## Minimum optical phonon frequency, volume per atom and minimum direct gap of crystals that contain copper

This table covers 12 crystals that contain copper. Their minimum optical phonon frequency, volume per atom and minimum direct gap were calculated in SIESTA at the PBE level. Unlike the other columns, the mean atomic mass follows directly from the formula.

```
crystal	min. optical phonon at Γ (cm⁻¹)	mean atomic mass (u)	volume per atom (Å³)	minimum direct gap (eV)
Na6LiCuS4 (C2/m)	30.6	28	23.14	2.428
CuH (wurtzite)	103.0	32	7.97	1.556
CuScO2 (P6_3/mmc)	43.2	35	13.04	2.457
NaCu3O2 (R-3m)	54.4	41	15.00	1.153
TiCdCu2S4 (I-42m)	60.2	52	20.60	0.843
K2CuAs (Cmcm)	40.5	54	27.95	1.237
InCuW2O8 (P2)	75.1	56	12.11	0.634
K2CuSb (Cmcm)	12.8	66	32.85	1.297
Rb5CuSe3 (P-62m)	21.4	81	40.47	0.583
LuCuBrN (P3m1)	-32.0	83	18.81	1.963
Cs2YCuBr6 (Fm-3m)	22.1	90	33.14	2.628
LuCuIN (P3m1)	43.8	95	20.54	1.382
```

Across the table, minimum optical phonon frequency and volume per atom mostly move in opposite directions, a higher minimum optical phonon frequency usually meaning a smaller volume per atom. Despite a minimum optical phonon frequency of 40.5 cm⁻¹, higher than the -32.0 cm⁻¹ of LuCuBrN, K2CuAs has a volume per atom of 27.95 Å³, which is larger than the 18.81 Å³ of LuCuBrN.

For the phonon table, negative values indicate imaginary frequencies, which tell us the structure is not stable in this arrangement.